### Overview of crystals of space group R-3m with calculated density, formation energy and volume per atom

We calculate the density, formation energy and volume per atom of 8 crystals of space group R-3m with PBEsol, using VASP, and collect the values in the table below. Unlike the other columns, the mean atomic mass requires no calculation beyond the formula.

| crystal | density (g/cm³) | formation energy (eV/atom) | mean atomic mass (u) | volume per atom (Å³) |
|---|---|---|---|---|
| PtIr | 22.120 | 0.0842 | 193.7 | 14.54 |
| Cu3Au | 12.246 | 0.0649 | 96.9 | 13.14 |
| LaMg2Co9 | 7.510 | 0.0019 | 59.8 | 13.23 |
| MgBeSe2 | 4.601 | -0.7540 | 47.8 | 17.26 |
| NaVSe2 | 4.741 | -0.8403 | 58.0 | 20.30 |
| NaPd2O3 | 5.401 | -0.8413 | 47.3 | 14.54 |
| LuTlSe2 | 8.314 | -1.3028 | 134.3 | 26.83 |
| MgZn3O4 | 6.117 | -1.7425 | 35.6 | 9.65 |

In general, the mean atomic mass rises with the density, although not in every case. MgZn3O4 departs from this tendency: its density is higher than that of MgBeSe2 (6.117 g/cm³ against 4.601 g/cm³), yet its mean atomic mass is lower (35.6 u against 47.8 u). Density equals the mean atomic mass over the volume per atom. For MgBeSe2 the volume per atom is 17.26 Å³, for MgZn3O4 it is 9.65 Å³, and this gap is large enough that MgBeSe2 ends up less dense despite its heavier atoms. The highest density belongs to PtIr (22.120 g/cm³), the lowest to MgBeSe2 (4.601 g/cm³).